Density, band gap, maximum zone-centre phonon frequency without LO shift and formation energy of crystals of space group Cm

Each row gives density, band gap, maximum zone-centre phonon frequency without LO shift and formation energy for one of 18 crystals of space group Cm. The numbers were calculated with PBEsol, using the unnamed plane-wave code.

| crystal | density (g/cm³) | band gap (eV) | max. phonon at Γ, no LO shift (cm⁻¹) | formation energy (eV/atom) |
|---|---|---|---|---|
| Zn3HgTeS3 | 5.7 | 0.00 | 297.4 | -0.5057 |
| In3Ag5S4 | 5.6 | 0.00 | 357.0 | -0.0220 |
| Au2GeSe3 | 8.1 | 0.00 | 239.8 | -0.0014 |
| AlIn5Sb4As2 | 5.5 | 0.00 | 301.4 | -0.1097 |
| Ga4SbAs2P | 5.2 | 0.00 | 345.5 | -0.2538 |
| HgCdSe2 | 6.9 | 0.00 | 181.3 | -0.3817 |
| In3Ag5Se4 | 7.3 | 0.00 | 235.0 | -0.0593 |
| InCdAgSe3 | 5.7 | 0.00 | 216.6 | -0.4247 |
| Nb2As3P | 7.1 | 0.00 | 348.2 | -0.6281 |
| ZnCu2SnSe3S | 5.5 | 0.00 | 304.6 | -0.3930 |
| SnC7 | 4.1 | 0.00 | 1457.0 | 0.7107 |
| Ti3SeS2 | 5.3 | 0.00 | 375.2 | -1.5039 |
| Si3Sn2 | 4.2 | 0.21 | 468.4 | 0.1182 |
| Ga3SbN4 | 6.3 | 0.29 | 698.7 | -0.0941 |
| B3SbAsP | 5.1 | 0.58 | 761.3 | 0.0161 |
| Sc2In2BN5 | 5.5 | 0.76 | 1107.8 | -0.6741 |
| Al5BP6 | 2.4 | 1.10 | 613.3 | -0.4655 |
| ScAlO3 | 3.7 | 3.19 | 784.3 | -3.2245 |

Of all entries, SnC7 has the highest maximum zone-centre phonon frequency without LO shift, 1457.0 cm⁻¹. HgCdSe2 has the lowest one, 181.3 cm⁻¹. A larger band gap mostly goes with a higher maximum zone-centre phonon frequency without LO shift here. Si3Sn2 breaks the pattern when set beside SnC7. Its band gap is larger (0.21 eV against 0.00 eV). Its maximum zone-centre phonon frequency without LO shift, however, is lower (468.4 cm⁻¹ against 1457.0 cm⁻¹).

Not every crystal here is known to be makeable. Calculations like these cannot settle that. Some exist only on paper.